### Calculated maximum zone-centre phonon frequency without LO shift and Young's modulus of crystals that contain oxygen

Listed below are 13 crystals that contain oxygen together with their maximum zone-centre phonon frequency without LO shift and Young's modulus, as calculated with SevenNet-0 in SevenNet.

```
crystal            max. phonon at Γ, no LO shift (cm⁻¹)  Young's modulus (GPa)
Mg2Cu3O5 (Imm2)                                   512.3                  51.06
ZnSiO3 (Pnma)                                     837.1                 305.39
Ba2NaRuO6 (Fm-3m)                                 687.9                  91.51
CdSnO3 (R3c)                                      644.7                 165.28
Ti2MnSnO6 (R3)                                    639.7                 109.60
Sb2SeO2 (I4/mmm)                                  349.1                  65.53
TiIr3O8 (Cmmm)                                    690.0                 183.87
SrTi2SnO6 (Fm-3m)                                 788.6                 226.45
TiRuO4 (P-42_1m)                                  703.9                 186.31
Ba2RuSnO6 (Fm-3m)                                 689.2                 165.04
InAgIr4O8 (F-43m)                                 523.1                  28.63
LuGaO3 (C2/m)                                     687.2                 143.68
HfNbO4 (P-4m2)                                    552.5                 116.02
```

As a rule, crystals with a higher maximum zone-centre phonon frequency without LO shift also tend to have a higher Young's modulus, though the tendency is not strict. Compare Ba2NaRuO6 with CdSnO3. Although Ba2NaRuO6 has the higher maximum zone-centre phonon frequency without LO shift (687.9 cm⁻¹ versus 644.7 cm⁻¹), its Young's modulus of 91.51 GPa is lower than that of CdSnO3, which is 165.28 GPa. In this set, no crystal exceeds ZnSiO3 in Young's modulus (305.39 GPa), and none falls below InAgIr4O8 (28.63 GPa).